Calculated outward shift of the neighbours, gap between filled and empty levels and defect formation energy for point defects in crystals that contain tungsten

We calculated the outward shift of the neighbours, gap between filled and empty levels and defect formation energy of 10 point defects in crystals that contain tungsten with PBEsol in the unnamed code. The table gives the values.

```
crystal	crystal structure	defect	mean outward shift of neighbours (Å)	gap between filled and empty levels (eV)	defect formation energy (eV)
WSi2	P6_222	W vacancy, cell of 26 atoms	-0.06	0.0	2.20
GaCuW2O8	P2	O vacancy (site 2 of 4), cell of 23 atoms	-0.14	0.7	4.66
W2MoS6	–	S vacancy (next to 2 Mo and 1 W), sheet, cell of 26 atoms	-0.02	1.0	3.01
CsNbWO6	Imma	W vacancy, cell of 35 atoms	0.43	0.0	18.95
WTe2	–	W-on-Te antisite, sheet, cell of 36 atoms	0.24	0.0	4.62
WTeSe	–	Se-on-Te antisite, sheet, cell of 36 atoms	-0.01	1.4	-0.77
WMo2Si6	C222	W vacancy, cell of 35 atoms	-0.08	0.0	2.69
WMoS4	–	S vacancy (next to 1 Mo and 2 W), sheet, cell of 35 atoms	-0.02	1.2	3.03
HfWTe3S	–	W vacancy, sheet, cell of 35 atoms	-0.01	0.0	2.10
TaNbWSe4S2	–	S vacancy (next to 2 Ta and 1 W), sheet, cell of 26 atoms	-0.05	0.1	3.24
```

Comparing the gap between filled and empty levels with the outward shift of the neighbours gave no clear pattern for the crystals in the table. The W vacancy in CsNbWO6 gave the largest outward shift of the neighbours of all the crystals listed (0.43 Å), and the O vacancy in GaCuW2O8 gave the smallest outward shift of the neighbours (-0.14 Å). We considered neutral defects only, and their energies assumed that atoms were exchanged with the pure elements.